Calculated minimum direct gaps for a set of crystals of space group P-3m1 that contain tellurium

For 6 crystals of space group P-3m1 that contain tellurium, minimum direct gaps were calculated with PBE in FLEUR MaX-R8.1 and are tabulated below. All crystal structures had been relaxed with rev-vdW-DF2 prior to these calculations. Mean atomic masses are taken from the formulas rather than computed.

| crystal | minimum direct gap (eV) | mean atomic mass (u) |
|---|---|---|
| GeBi4Te7 | 0.4 | 150 |
| Sc4GeTe7 | 1.0 | 95 |
| Sc2Ge2Te5 | 0.8 | 97 |
| Y2Ge2Te5 | 0.9 | 107 |
| SnBi4Te7 | 0.3 | 154 |
| Ge2As2Te5 | 0.4 | 104 |

Where the minimum direct gap is larger, the mean atomic mass is usually lower. Compared with Sc2Ge2Te5, Y2Ge2Te5 has a larger minimum direct gap, 0.9 eV against 0.8 eV, but a higher mean atomic mass, 107 u against 97 u. Sc4GeTe7 has the largest minimum direct gap (1.0 eV), SnBi4Te7 the smallest (0.3 eV).